# Table of calculated density of states near the Fermi level and work function for films that contain vanadium

This section reports calculated density of states near the Fermi level and work function for 16 films that contain vanadium. All values were obtained with PBE as implemented in CP2K. The atomic positions and cell parameters were fixed at the result of a preceding relaxation with PBEsol.

| crystal | crystal structure | film | DOS within 0.2 eV of the Fermi level (states/eV per atom) | work function (eV) |
|---|---|---|---|---|
| VNi3(100) | I4/mmm | 7.0 Å | 1.2 | 4.63 |
| ScVAl2(110) | Pmmm | 4.6 Å | 0.9 | 4.02 |
| Nb3V(100) | Pmma | 6.4 Å | 1.7 | 3.88 |
| Ta2V(110) | I4/mmm | 6.7 Å | 1.3 | 4.90 |
| TaVC2(110) | P4/mmm | 4.3 Å | 0.5 | 3.69 |
| TiVSi4(010) | Amm2 | 6.9 Å | 0.5 | 4.58 |
| VN(11-20) | WC type | 6.8 Å | 0.7 | 4.05 |
| VSbTe4(100) | Pmn2_1 | 7.2 Å | 0.6 | 4.63 |
| NbVSi4(0001) | – | 9 Å, V at the surface | 0.7 | 4.21 |
| YVRu2(110) | P4/mmm | 4.4 Å | 0.8 | 3.67 |
| Nb4V2C3N3(100) | C2/m | 4.6 Å | 0.5 | 4.12 |
| TaVRu2(110) | P4/mmm | 6.2 Å | 1.0 | 4.79 |
| VO2(001) | rutile | 4.2 Å | 0.3 | 4.87 |
| VWSi4(0001) | – | 9 Å, V at the surface | 0.5 | 4.33 |
| ZrV2N3(10-10) | P-3m1 | 5.2 Å | 0.5 | 4.62 |
| VMo3(010) | Cmmm | 6.6 Å | 1.1 | 4.42 |

Of the crystals in the table, Nb3V(100) has the highest density of states near the Fermi level at 1.7 states/eV per atom, and VO2(001) the lowest at 0.3 states/eV per atom. For the crystals listed, the density of states near the Fermi level gives no reliable indication of the work function.